Computed electron–phonon coupling constant, product of resistivity and mean free path and mean nearest-neighbour distance of crystals that contain zirconium

This table gives the electron–phonon coupling constant, product of resistivity and mean free path and mean nearest-neighbour distance of 7 crystals that contain zirconium. The values come from PBEsol calculations run in the unnamed code.

| crystal | structure | electron–phonon coupling λ | resistivity × mean free path (×10⁻¹⁶ Ω m²) | mean nearest-neighbour distance (Å) |
|---|---|---|---|---|
| ZrTi2N | Cmmm | 0.20 | 17.57 | 2.102 |
| ZrNi2Si2 | I4/mmm | 0.28 | 9.53 | 2.373 |
| ZrTi2O | Cmmm | 0.35 | 13.38 | 2.126 |
| Sc2ZrN3 | P-3m1 | 0.37 | 15.88 | 2.241 |
| Zr2N | Pnnm | 0.37 | 14.13 | 2.249 |
| ZrTi2C | Cmmm | 0.40 | 10.85 | 2.140 |
| Zr3CN2 | P-3m1 | 0.59 | 8.65 | 2.283 |

The largest value of the product of resistivity and mean free path is 17.57 ×10⁻¹⁶ Ω m², for ZrTi2N. The smallest is 8.65 ×10⁻¹⁶ Ω m², for Zr3CN2. As a rule, a larger mean nearest-neighbour distance comes with a smaller product of resistivity and mean free path. The trend is clear but not strict. Sc2ZrN3 and ZrTi2O go against this tendency. Sc2ZrN3 has the larger mean nearest-neighbour distance of the two (2.241 Å against 2.126 Å). Yet its product of resistivity and mean free path is larger (15.88 ×10⁻¹⁶ Ω m² against 13.38 ×10⁻¹⁶ Ω m²). Split the table by whether the crystals contain nitrogen. The 4 that do have a mean product of resistivity and mean free path of 14.06 ×10⁻¹⁶ Ω m². The others average 11.25 ×10⁻¹⁶ Ω m².